Below are 9 crystals of space group C2/m. We calculated their formation energies with PBE, using GPAW. The column with mean atomic mass is not a result of the calculations. It follows directly from the formula.

| crystal | mean atomic mass (u) | formation energy (eV/atom) |
|---|---|---|
| Sb2Te2S | 106 | -0.13 |
| Na4PtRuSb4 | 88 | -0.25 |
| Al4Ni3 | 41 | -0.40 |
| Pb8Se5S3 | 134 | -0.55 |
| Na2MgSnSe4 | 63 | -0.90 |
| Mg6ZnSnSe8 | 60 | -1.00 |
| Sc4InN5 | 36 | -1.44 |
| Y3Sc4N7 | 39 | -1.78 |
| KNbO3 | 36 | -2.48 |

The formation energy spans from -2.48 eV/atom for KNbO3 to -0.13 eV/atom for Sb2Te2S. As a rule, a higher mean atomic mass comes with a higher formation energy. There may be exceptions. Take Pb8Se5S3 and Na4PtRuSb4. The mean atomic mass of Pb8Se5S3 is higher (134 u vs. 88 u), but its formation energy is lower (-0.55 eV/atom vs. -0.25 eV/atom). This goes against the trend.